Values of density, volume per atom and band gap for 10 crystals of two elements follow. They were calculated with PBEsol+D3(BJ)-ATM in the unnamed plane-wave code.

\begin{tabular}{lrrrr}
\hline
crystal & structure & density (g/cm³) & volume per atom (Å³) & band gap (eV) \\
\hline
TiTe2 & CdI2 type & 7.070 & 23.726 & 0.000 \\
MgS & rock salt & 2.777 & 16.854 & 2.788 \\
ZnTe & zinc blende & 5.933 & 27.006 & 1.395 \\
TaS2 & Pa-3 & 7.675 & 17.674 & 0.000 \\
TaSe2 & P6\_3/mmc & 9.231 & 20.320 & 0.000 \\
AlAs & zinc blende & 3.795 & 22.296 & 1.302 \\
WSe2 & P6\_3/mmc & 10.011 & 18.896 & 0.710 \\
TaS2 & P6\_3/mmc & 7.536 & 18.001 & 0.000 \\
NbSe2 & P6\_3/mmc & 6.861 & 20.238 & 0.000 \\
BeS & zinc blende & 2.464 & 13.841 & 2.856 \\
\hline
\end{tabular}

Where the density is higher, the band gap is mostly smaller. The trend does not hold for WSe2 and TiTe2. WSe2 has the higher density, 10.011 g/cm³ against 7.070 g/cm³, but its band gap is larger, 0.710 eV against 0.000 eV. Mean band gap: 0.000 eV for the 3 crystals that contain tantalum, 1.293 eV for the rest.